Table: transverse speed of sound and elastic constant C44 for crystals of space group R3m

Here I collect 10 crystals of space group R3m together with their transverse speed of sound and elastic constant C44. All values come from my own SevenNet-l3i5 calculations in SevenNet.

```
crystal,transverse speed of sound (km/s),C44 (GPa)
BaSrIN,1.8,15.3
Zn5Te4S,1.9,18.0
YTaCu8Ag2,2.0,32.6
HfPbO2F2,2.1,44.9
TaNb2Co7Mo3,2.7,59.2
Al2NiCu2,2.7,42.5
Nb2Co7WMo3,2.9,68.3
Y2ScAl2N5,3.2,22.4
Zr5AlSiC3,3.8,90.9
Y2Sc2GaN5,4.1,91.4
```

Where the transverse speed of sound is higher, the elastic constant C44 is mostly higher as well. Compare Y2ScAl2N5 and HfPbO2F2. The transverse speed of sound is 3.2 km/s for Y2ScAl2N5 and 2.1 km/s for HfPbO2F2, the elastic constant C44 22.4 GPa and 44.9 GPa. Here the crystal with the higher transverse speed of sound has the lower elastic constant C44, contrary to the trend.

Calculations of this kind leave open whether each of these crystals can be made. A few exist only on paper.